**Defect formation energy and maximum shift of a host atom of point defects in crystals that contain indium**

The following table contains defect formation energy and maximum shift of a host atom for 10 point defects in crystals that contain indium. The values were calculated with GPAW at the PBE level.

```json
[
  {"crystal": "AlIn3O6", "crystal structure": "R3", "defect": "Al-on-In antisite (site 2 of 3), cell of 40 atoms", "defect formation energy (eV)": -2.91, "max. shift of a host atom (Å)": 0.23},
  {"crystal": "AlIn2P3", "crystal structure": "P3m1", "defect": "F interstitial, cell of 25 atoms", "defect formation energy (eV)": -2.28, "max. shift of a host atom (Å)": 0.33},
  {"crystal": "GaInSe2", "crystal structure": "–", "defect": "In-on-Ga antisite, sheet, cell of 32 atoms", "defect formation energy (eV)": 0.13, "max. shift of a host atom (Å)": 0.17},
  {"crystal": "Al2In2Te3Se3", "crystal structure": "–", "defect": "Te-on-Se antisite (next to 1 Al and 2 In), sheet, cell of 20 atoms", "defect formation energy (eV)": 0.60, "max. shift of a host atom (Å)": 0.18},
  {"crystal": "InCuSeS", "crystal structure": "R3m", "defect": "S vacancy, cell of 27 atoms", "defect formation energy (eV)": 0.95, "max. shift of a host atom (Å)": 1.14},
  {"crystal": "InPd", "crystal structure": "P4/mmm", "defect": "In vacancy, +1% biaxial strain in the (001) plane, cell of 31 atoms", "defect formation energy (eV)": 1.21, "max. shift of a host atom (Å)": 0.17},
  {"crystal": "AlInAsP", "crystal structure": "R3m", "defect": "P-on-In antisite, cell of 28 atoms", "defect formation energy (eV)": 1.50, "max. shift of a host atom (Å)": 0.20},
  {"crystal": "GaInSbAs", "crystal structure": "R3m", "defect": "Sb interstitial, cell of 29 atoms", "defect formation energy (eV)": 1.92, "max. shift of a host atom (Å)": 2.08},
  {"crystal": "Sc4AlInN6", "crystal structure": "Cmmm", "defect": "Al-on-Sc antisite (site 1 of 2), cell of 24 atoms", "defect formation energy (eV)": 1.97, "max. shift of a host atom (Å)": 0.14},
  {"crystal": "Ga2InAs3", "crystal structure": "P3m1", "defect": "In interstitial, cell of 25 atoms", "defect formation energy (eV)": 2.27, "max. shift of a host atom (Å)": 2.43}
]
```

The values in the table give no indication of a clear link between the defect formation energy and the maximum shift of a host atom. A mean defect formation energy of 1.90 eV is found for the 3 crystals that contain arsenic, compared with -0.05 eV for the remainder.